## The static permittivity, elastic constant C13 and maximum zone-centre phonon frequency without LO shift of crystals of space group R-3c

We report the calculated static permittivity, elastic constant C13 and maximum zone-centre phonon frequency without LO shift of 11 crystals of space group R-3c. All values come from PBEsol runs in VASP.

| crystal | static relative permittivity | C13 (GPa) | max. phonon at Γ, no LO shift (cm⁻¹) |
|---|---|---|---|
| GaF3 | 6.6 | 35.98 | 639.40 |
| AlBO3 | 8.5 | 93.71 | 1246.43 |
| InBO3 | 10.1 | 114.39 | 1221.80 |
| Al2O3 | 10.2 | 118.87 | 734.14 |
| GaBO3 | 10.6 | 108.73 | 1232.23 |
| ScBO3 | 14.4 | 113.30 | 1215.97 |
| Ga2O3 | 15.0 | 130.23 | 669.77 |
| ScBS3 | 18.3 | 55.71 | 826.22 |
| Sc2O3 | 20.4 | 119.34 | 637.87 |
| LaAlO3 | 26.7 | 97.09 | 754.95 |
| ZnSiO3 | 28.6 | 71.76 | 1020.78 |

AlBO3 has the highest maximum zone-centre phonon frequency without LO shift in the table at 1246.43 cm⁻¹, while Sc2O3 has the lowest at 637.87 cm⁻¹. The static permittivity and the maximum zone-centre phonon frequency without LO shift show no clear relation in this table. The maximum zone-centre phonon frequency without LO shift drops steadily as one element descends its group: AlBO3 1246.43 cm⁻¹, GaBO3 1232.23 cm⁻¹, InBO3 1221.80 cm⁻¹. InBO3 and Al2O3 have nearly the same static permittivity (10.1 and 10.2) but clearly different maximum zone-centre phonon frequencies without LO shift (1221.80 cm⁻¹ and 734.14 cm⁻¹).